**Outward shift of the neighbours and maximum shift of a host atom for a set of oxygen vacancies**

Below are the outward shift of the neighbours and maximum shift of a host atom of 18 oxygen vacancies, all calculated in UPET at the PET-OMat-S level.

| crystal | crystal structure | defect | mean outward shift of neighbours (Å) | max. shift of a host atom (Å) |
|---|---|---|---|---|
| TiSiO4 | Cmmm | O vacancy (next to 2 Si and 1 Ti), cell of 23 atoms | 0.3 | 0.318 |
| TiVO4 | P-42_1m | O vacancy (next to 2 Ti and 1 V), cell of 23 atoms | 0.3 | 0.335 |
| Hf2TiVO8 | Pm | O vacancy (site 6 of 8), cell of 23 atoms | 0.2 | 0.727 |
| AlGaIn2O6 | P-6m2 | O vacancy (next to 1 Al), cell of 29 atoms | 0.2 | 0.175 |
| WO3 | P6/mmm | O vacancy (site 1 of 2), cell of 23 atoms | 0.1 | 0.315 |
| LiCoO2 | R-3m | O vacancy, cell of 27 atoms | 0.1 | 0.210 |
| BiFeO3 | R3c | O vacancy, cell of 39 atoms | 0.1 | 0.420 |
| Mg5ZnO6 | C2/m | O vacancy (next to 6 Mg), cell of 23 atoms | 0.0 | 0.015 |
| SnO2 | P4_2/mnm | O vacancy, +2% biaxial strain in the (001) plane, cell of 23 atoms | −0.1 | 0.119 |
| Zr3HfO8 | Pmm2 | O vacancy (site 5 of 6), cell of 23 atoms | −0.1 | 0.138 |
| CrGaO3 | R3c | O vacancy, cell of 39 atoms | −0.1 | 0.410 |
| GaInCdO4 | R3m | O vacancy (next to 1 Cd and 3 In), cell of 27 atoms | −0.1 | 0.417 |
| Mg2SiO4 | spinel | O vacancy, cell of 27 atoms | −0.1 | 0.107 |
| AlGaCu2O4 | P-3m1 | O vacancy (next to 3 Al and 1 Cu), cell of 31 atoms | −0.1 | 0.540 |
| GaInCu2O4 | P2/m | O vacancy (next to 1 Cu, 1 Ga and 2 In), cell of 31 atoms | −0.2 | 0.443 |
| Cd2P2O7 | C2/m | O vacancy (site 1 of 3), cell of 32 atoms | −0.2 | 0.182 |
| MgZn5O6 | Cm | O vacancy (site 3 of 6), cell of 35 atoms | −0.2 | 0.219 |
| NaCu7O4 | C2/m | O vacancy (4-fold site), cell of 23 atoms | −0.3 | 0.418 |

Here maximum shift of a host atom and outward shift of the neighbours vary without a clear connection. Mean maximum shift of a host atom: 0.114 Å for the 3 crystals that contain magnesium, 0.344 Å for the rest. With maximum shift of a host atom 0.420 Å for the O vacancy in BiFeO3 and 0.418 Å for the O vacancy in NaCu7O4, the two are close, yet their outward shifts of the neighbours differ clearly: 0.1 Å against −0.3 Å.